This table holds calculated values of density, mean nearest-neighbour distance and formation energy for 12 crystals of space group C2/m. The calculations used PBE and were run in VASP 6.6.1. Mean atomic masses are taken from the formulas and do not depend on the calculations.

```
crystal     mean atomic mass (u)  density (g/cm³)  mean nearest-neighbour distance (Å)  formation energy (eV/atom)
Si3Ge                      39.22            3.078                                2.382                      0.0150
Li5TaS5                    34.18            3.097                                2.439                     -1.1730
Al4Cu                      34.29            3.691                                2.692                     -0.0533
Ti2NbAl9                   35.96            3.743                                2.709                     -0.4119
Sc5InN6                    35.30            4.973                                2.244                     -1.5215
Mg2Sn3O5                   48.47            5.301                                2.088                     -1.5895
TiWO4                      49.28            6.904                                1.964                     -2.4251
Zr7C3N4                    52.19            6.908                                2.309                     -1.4458
AlBiO3                     56.79            7.254                                1.980                     -1.9228
Ni5Te8                    101.10            7.678                                2.605                     -0.2193
Al5Cu3Au2                  71.95            7.678                                2.510                     -0.2569
HfTa2Nb4N7                 72.15           10.938                                2.185                     -1.1100
```

Of all entries, Ti2NbAl9 has the largest mean nearest-neighbour distance, 2.709 Å, and TiWO4 the smallest, 1.964 Å. The mean nearest-neighbour distance and the formation energy tend to move together. Where the mean nearest-neighbour distance is larger, the formation energy is mostly higher too. Compare Ti2NbAl9 and Si3Ge: the mean nearest-neighbour distance is 2.709 Å for Ti2NbAl9 and 2.382 Å for Si3Ge, while the formation energy is -0.4119 eV/atom and 0.0150 eV/atom. Against the tendency, the formation energy of Ti2NbAl9 is lower.